The table lists the Debye temperature and shear modulus of 17 crystals that contain gallium, calculated with MACE-MPA-0 in MACE 0.3.16. The mean atomic mass listed in the table follows from the formula of each crystal rather than from the computed results.

```
crystal,structure,mean atomic mass (u),elastic Debye temperature (K),shear modulus (GPa)
Sc3GaN4,C2/m,32.6,738,121.2
ScGa11Ge6O30,P1,36.0,491,57.2
Sc2GaIn3Cu6O12,P-31m,44.9,380,40.3
LaYGa2O6,P4/mmm,46.3,552,93.7
GaIn3Cu4O8,P2/m,49.8,348,37.3
Sr6GaN5,P6_3/mcm,55.5,299,26.8
GaFe3Co4,P4/mmm,59.1,519,105.5
GaB5Sb3As3,Cm,59.5,347,41.1
AlGa4As5,I-4,68.0,307,33.8
GaCd2AgSe2S2,Fmm2,78.1,199,15.4
AlGa4Sb3As2,Imm2,82.1,256,27.1
GaAlSb2,Ima2,85.1,250,25.8
GaTlSeO,Pmm2,92.3,138,9.0
LaGaGe,P-6m2,93.8,293,43.0
GaCuHg2Se3S,Cc,100.4,186,17.6
GaIn3Sb2As2,P3m1,100.9,204,19.9
Ga3InSb4,P-43m,101.4,218,23.1
```

At the upper end of the range of shear modulus lies Sc3GaN4 with 121.2 GPa. At the lower end lies GaTlSeO with 9.0 GPa. Crystals with a higher Debye temperature tend to have a higher shear modulus as well.

One deviation is found for GaIn3Cu4O8 and LaGaGe. The Debye temperature is 348 K for GaIn3Cu4O8 and 293 K for LaGaGe, while the shear modulus is 37.3 GPa and 43.0 GPa, so the shear modulus of GaIn3Cu4O8 is lower despite its higher Debye temperature. When the table is divided into the 3 crystals that contain scandium and the rest, mean values of the shear modulus of 72.9 GPa and 37.1 GPa are found.